# A look at the surface energy, work function and mean nearest-neighbour distance of films with (010) faces

Using VASP and LDA, I worked out the surface energy, work function and mean nearest-neighbour distance of 11 films with (010) faces. The results are gathered in the table.

```
crystal       crystal structure    film  surface energy (J/m²)  work function (eV)  mean nearest-neighbour distance (Å)
Na3Pb2(010)                Cmmm  10.6 Å                    0.4                3.24                                3.200
HfTiSi2(010)             P2_1/m   7.3 Å                    2.2                4.02                                2.468
TiSiGe(010)                Fdd2   6.4 Å                    2.1                4.20                                2.572
Ta2VCN2(010)               Amm2  17.8 Å                    3.9                4.46                                1.964
CuAuSn2(010)               Pnnm   7.2 Å                    0.9                4.54                                2.617
TiSi2(010)                 Fddd   4.1 Å                    2.3                4.66                                2.446
Ni2SiGe(010)             Pmc2_1   5.6 Å                    2.3                4.74                                2.240
TiMoSi2(010)             P2_1/m   7.9 Å                    2.4                4.78                                2.446
CdNiPt2(010)               C2/m   5.5 Å                    2.1                5.04                                2.539
WP2(010)                 Cmc2_1  11.1 Å                    1.8                5.10                                2.267
MgZnO2(010)                Cmmm   7.7 Å                    3.5                5.26                                1.883
```

Of all the crystals in the table, Na3Pb2(010) has the largest mean nearest-neighbour distance, 3.200 Å. The smallest mean nearest-neighbour distance, 1.883 Å, belongs to MgZnO2(010). As a rule of thumb, the surface energy and the mean nearest-neighbour distance pull in opposite directions here: where the surface energy is higher, the mean nearest-neighbour distance tends to be smaller. The tendency does not hold for HfTiSi2(010) compared with WP2(010). Although the surface energy of HfTiSi2(010) is higher (2.2 J/m² against 1.8 J/m²), its mean nearest-neighbour distance, 2.468 Å, is larger than the 2.267 Å of WP2(010).